**Values of distance to the site's neighbours and change in volume per atom in point defects in crystals that contain aluminium**

For 6 point defects in crystals that contain aluminium I have put together the distance to the site's neighbours and change in volume per atom below. None of these numbers are measured. They come from PET-OMat-S calculations run in UPET.

```
crystal     crystal structure                      defect  mean distance to neighbours (Å)  change in volume (%)
Al2In3As4P                R3m  Sn-doped, cell of 30 atoms                            2.658                 2.062
YAl2N3                 P2_1/m   C-doped, cell of 24 atoms                            2.258                 1.134
CaAl2             cubic Laves  Cd-doped, cell of 48 atoms                            2.892                 0.616
TaAlPb2O6              P4/mmm  Nb-doped, cell of 40 atoms                            2.008                 0.208
AlInO3                    R32   W-doped, cell of 40 atoms                            2.183                 0.053
AlIn3O6                    R3  Ge-doped, cell of 40 atoms                            1.985                -0.968
```

The change in volume per atom ranges from -0.968 % for Ge-doped AlIn3O6 up to 2.062 % for Sn-doped Al2In3As4P. On the whole, the change in volume per atom goes up with the distance to the site's neighbours: where the distance to the site's neighbours is larger, the change in volume per atom is mostly larger too. An example that does not fit is Cd-doped CaAl2, whose distance to the site's neighbours of 2.892 Å is larger than the 2.658 Å of Sn-doped Al2In3As4P, while its change in volume per atom, at 0.616 %, is smaller than the 2.062 % of Sn-doped Al2In3As4P. If you separate out the 3 crystals that contain oxygen, their mean change in volume per atom is -0.236 %, compared with 1.271 % for the rest.